# Table: distance to the site's neighbours and density of states near the Fermi level of point defects in crystals that contain selenium

This table holds distance to the site's neighbours and density of states near the Fermi level of 10 point defects in crystals that contain selenium, each computed with PBE using CP2K 2026.2.

```
crystal  crystal structure                      defect  mean distance to neighbours (Å)  DOS within 0.4 eV of the Fermi level (states/eV per atom)
AgSnSe2               R-3m                      25% Pb                             2.99                                                      0.334
HfTaSe4                  –             12.5% Bi, sheet                             3.02                                                      0.388
NbSbSe4                  –             16.7% Pb, sheet                             3.00                                                      0.289
Zr2SeC                R-3m   W-doped, cell of 28 atoms                             2.14                                                      0.349
OsSe2                 Pa-3  Br-doped, cell of 24 atoms                             2.62                                                      0.120
PtSe2                    –              12.5% P, sheet                             2.36                                                      0.258
PtTeSe                P3m1  In-doped, cell of 27 atoms                             2.86                                                      0.267
TaMoSe4                  –             16.7% Bi, sheet                             2.86                                                      0.427
TaSe2                    –             7.14% Cl, sheet                             2.59                                                      0.597
NbSeS                    –             8.33% Br, sheet                             2.75                                                      0.605
```

No clear link between the density of states near the Fermi level and the distance to the site's neighbours is visible here. The density of states near the Fermi level spans 0.120 states/eV per atom (Br-doped OsSe2) to 0.605 states/eV per atom (NbSeS with 8.33% Br). Of the entries, 3 contain tantalum. Their density of states near the Fermi level averages 0.471 states/eV per atom, that of the others 0.317 states/eV per atom.